Below are calculated maximum zone-centre phonon frequency without LO shift and elastic constant C44 for 13 crystals that contain oxygen. Method: PET-OMat-S, program: UPET.

| crystal | structure | max. phonon at Γ, no LO shift (cm⁻¹) | C44 (GPa) |
|---|---|---|---|
| Ba2TaInO6 | P4/mmm | 722.22 | 72.2 |
| FeCuGe2O6 | R3 | 638.07 | 4.9 |
| Na6MnO4 | P6_3mc | 497.55 | 21.5 |
| RbYCr2O6 | P4/mmm | 606.17 | 86.5 |
| NaFeAs2O6 | R3 | 740.15 | 20.6 |
| Hf2SiSnO8 | I-4m2 | 916.21 | 53.0 |
| Ag2O | Pn-3m | 514.59 | 3.5 |
| Cd2WGeO6 | R3 | 779.12 | 29.5 |
| La2AlFeO6 | R-3 | 600.36 | 89.2 |
| Si2BiSbO8 | I-4m2 | 960.70 | 60.9 |
| Ca2MnCuO6 | P4/mmm | 615.39 | 57.9 |
| Ba2HgTeO6 | Fm-3m | 649.06 | 36.7 |
| CdAs2O6 | P-31m | 704.39 | 36.6 |

The highest elastic constant C44 belongs to La2AlFeO6 (89.2 GPa), the lowest to Ag2O (3.5 GPa). There is no clear trend linking elastic constant C44 to maximum zone-centre phonon frequency without LO shift among these crystals.